The table below lists the elastic constant C44 and elastic constant C11 of 18 crystals of four elements, as they were calculated with SevenNet-0 in SevenNet. The mean atomic mass was derived from the formula of each crystal rather than from the calculations.

| crystal | structure | mean atomic mass (u) | C44 (GPa) | C11 (GPa) |
|---|---|---|---|---|
| K5AuCS | R3m | 55 | 0.01 | 18 |
| SrGeTeSe6 | P312 | 85 | 5.54 | 43 |
| CoNiRuGe6 | P3m1 | 73 | 5.93 | 124 |
| ZnCd2HgTe4 | P3m1 | 125 | 9.34 | 49 |
| LaYTi2Se6 | Fm-3m | 80 | 10.88 | 106 |
| HfMoCN | R3m | 75 | 11.41 | 219 |
| CaAg2SiO4 | I-42m | 43 | 13.25 | 121 |
| ScTaMnCo | P4mm | 85 | 19.27 | 237 |
| Ga4NiCu4Pt | P4mm | 79 | 21.55 | 123 |
| Cu5HgSbO6 | P-31c | 57 | 22.72 | 141 |
| Mn6GaCdC2 | P4/mmm | 54 | 26.95 | 176 |
| AlBSbN | P3m1 | 43 | 32.20 | 119 |
| Al4SbAsP2 | P-42m | 46 | 38.92 | 103 |
| GaIn2BiO6 | R3 | 60 | 46.78 | 231 |
| LaYCr2O6 | P4/mmm | 43 | 50.53 | 322 |
| Al2CuPtRu2 | P4mm | 86 | 63.15 | 248 |
| Mg3ZnSi2O8 | R-3m | 23 | 96.26 | 310 |
| ZrHfNbN3 | P3m1 | 67 | 122.11 | 400 |

The highest elastic constant C11 in the table was that of ZrHfNbN3, 400 GPa, and the lowest was that of K5AuCS, 18 GPa. Where the elastic constant C11 was higher, the elastic constant C44 was mostly higher too. An exception was found in HfMoCN and Al4SbAsP2. Although the elastic constant C11 was higher for HfMoCN (219 GPa) than for Al4SbAsP2 (103 GPa), the elastic constant C44 of HfMoCN was lower: 11.41 GPa against 38.92 GPa. Similarly, ScTaMnCo showed a higher elastic constant C11 than AlBSbN (237 GPa and 119 GPa, respectively) and nevertheless an elastic constant C44 that was lower (19.27 GPa and 32.20 GPa).